### Mean nearest-neighbour distance, minimum direct gap and maximum zone-centre phonon frequency without LO shift of crystals of three elements

This section reports calculated mean nearest-neighbour distance, minimum direct gap and maximum zone-centre phonon frequency without LO shift for 12 crystals of three elements. All values come from r2SCAN calculations carried out in the unnamed plane-wave code.

| crystal | structure | mean nearest-neighbour distance (Å) | minimum direct gap (eV) | max. phonon at Γ, no LO shift (cm⁻¹) |
|---|---|---|---|---|
| Li2PtH6 | Fm-3m | 1.793 | 4.92 | 2214 |
| ZrTi3O8 | Pm | 1.857 | 3.62 | 1000 |
| MgTiF6 | R-3 | 1.882 | 5.19 | 678 |
| HfGeO4 | Pmn2_1 | 1.936 | 2.82 | 821 |
| HfSnO4 | P2_1/c | 2.064 | 3.33 | 779 |
| KTaO3 | R-3 | 2.075 | 5.21 | 791 |
| LaScO3 | P-6m2 | 2.221 | 2.40 | 656 |
| NaYO2 | R-3m | 2.345 | 5.16 | 486 |
| Zn3CdSe4 | P3m1 | 2.475 | 1.41 | 236 |
| AgSbS2 | R3m | 2.570 | 1.29 | 316 |
| MgCd2Se3 | Cc | 2.600 | 1.74 | 286 |
| Cs3Bi2Br9 | P-3m1 | 3.061 | 2.88 | 190 |

The maximum zone-centre phonon frequency without LO shift ranges from 190 cm⁻¹ for Cs3Bi2Br9 up to 2214 cm⁻¹ for Li2PtH6. On balance, a larger mean nearest-neighbour distance goes with a lower maximum zone-centre phonon frequency without LO shift in this set. An exception is KTaO3 compared with MgTiF6: although the mean nearest-neighbour distance of KTaO3 is larger (2.075 Å against 1.882 Å), its maximum zone-centre phonon frequency without LO shift is higher (791 cm⁻¹ against 678 cm⁻¹).